**Table of degree of spin polarisation near the Fermi level, net spin moment per atom and density of states near the Fermi level: crystals of space group Fm-3m that contain ruthenium**

The table gives degree of spin polarisation near the Fermi level, net spin moment per atom and density of states near the Fermi level for 8 crystals of space group Fm-3m that contain ruthenium, calculated with r2SCAN in the unnamed code. Unlike the other columns, mean atomic mass is taken from the formula, not calculated.

```
crystal,mean atomic mass (u),degree of spin polarisation (%),net moment per atom (μB),DOS within 0.2 eV of the Fermi level (states/eV per atom)
AlRu3,82.55,50.7,0.6,0.848
Ba2RuSnO6,59.04,93.5,0.2,0.472
Ba2NaRuO6,49.47,95.6,0.1,0.423
CaLaRu2O6,47.71,85.6,0.3,0.375
Ba2TaRuO6,65.27,99.8,0.1,0.338
ZrRuPb2O6,70.27,100.0,0.2,0.283
Ba2ZrRuO6,56.29,100.0,0.2,0.256
Ba2TiRuO6,51.96,100.0,0.2,0.215
```

The 5 crystals that contain barium have a mean degree of spin polarisation near the Fermi level of 97.8 %, the others one of 78.8 %. Crystals with a higher density of states near the Fermi level mostly have a lower degree of spin polarisation near the Fermi level. Ba2RuSnO6 and CaLaRu2O6 go against this tendency. The density of states near the Fermi level of Ba2RuSnO6 is 0.472 states/eV per atom and that of CaLaRu2O6 is 0.375 states/eV per atom, but the degree of spin polarisation near the Fermi level of Ba2RuSnO6, 93.5 %, is higher than that of CaLaRu2O6, 85.6 %. Some of these crystals exist only on paper, and calculations like these do not tell whether all of them can be made.